This page collects the calculated defect formation energy and maximum shift of a host atom of 6 hydrogen interstitials in crystals that contain iron, obtained with PBE in VASP.

| crystal | crystal structure | defect | defect formation energy (eV) | max. shift of a host atom (Å) |
|---|---|---|---|---|
| Fe2SbAsO6 | R3m | H interstitial, cell of 31 atoms | 1.315 | 0.277 |
| LuGaFeO4 | R3m | H interstitial, cell of 29 atoms | 0.308 | 0.371 |
| Fe2S3 | R-3c | H interstitial, cell of 31 atoms | 0.715 | 0.219 |
| FeNi3 | Cu3Au type | H interstitial, cell of 33 atoms | 0.121 | 0.030 |
| FeBO3 | R-3c | H interstitial, cell of 41 atoms | 0.007 | 0.186 |
| Fe | I4/mmm | H interstitial, cell of 33 atoms | 0.186 | 0.057 |

A larger maximum shift of a host atom tends to go with a higher defect formation energy. Compare the H interstitial in LuGaFeO4 and the H interstitial in Fe2SbAsO6: the maximum shift of a host atom of the H interstitial in LuGaFeO4 is larger (0.371 Å against 0.277 Å), but its defect formation energy is lower (0.308 eV against 1.315 eV). Crystals that contain oxygen (3 in the table) average 0.278 Å in maximum shift of a host atom, the rest 0.102 Å. Defect energies are for neutral defects, with atoms exchanged with the pure elements.